Transverse speed of sound, elastic constant C13 and lattice parameter c in crystals of space group P6/mmm that contain boron

Calculations with r2SCAN in GPAW 26.7.0 give the transverse speed of sound, elastic constant C13 and lattice parameter c shown here. The set holds 8 crystals of space group P6/mmm that contain boron.

\begin{tabular}{lrrr}
\hline
crystal & transverse speed of sound (km/s) & C13 (GPa) & c (Å) \\
\hline
VB2 & 7.0 & 116.69 & 3.03 \\
TaB2 & 4.1 & 203.18 & 3.31 \\
NbB2 & 5.5 & 191.25 & 3.32 \\
MoB2 & 4.8 & 232.41 & 3.33 \\
WB2 & 3.5 & 266.94 & 3.35 \\
HfB2 & 4.8 & 127.62 & 3.49 \\
ScB2 & 7.4 & 62.07 & 3.53 \\
YB2 & 5.6 & 77.68 & 3.86 \\
\hline
\end{tabular}

In most cases, the elastic constant C13 is lower when the transverse speed of sound is higher. This is a tendency, not a law. Take VB2 and YB2. VB2 has the higher transverse speed of sound, 7.0 km/s against 5.6 km/s. But its elastic constant C13 is higher, 116.69 GPa against 77.68 GPa. NbB2 and YB2 have nearly the same transverse speed of sound, 5.5 km/s and 5.6 km/s. Their elastic constant C13 differs clearly: 191.25 GPa against 77.68 GPa. ScB2 has the highest transverse speed of sound in the table, at 7.4 km/s. WB2 has the lowest transverse speed of sound, at 3.5 km/s. Consider the series VB2 7.0 km/s, NbB2 5.5 km/s, TaB2 4.1 km/s. One element moves down a group, and the transverse speed of sound decreases each time.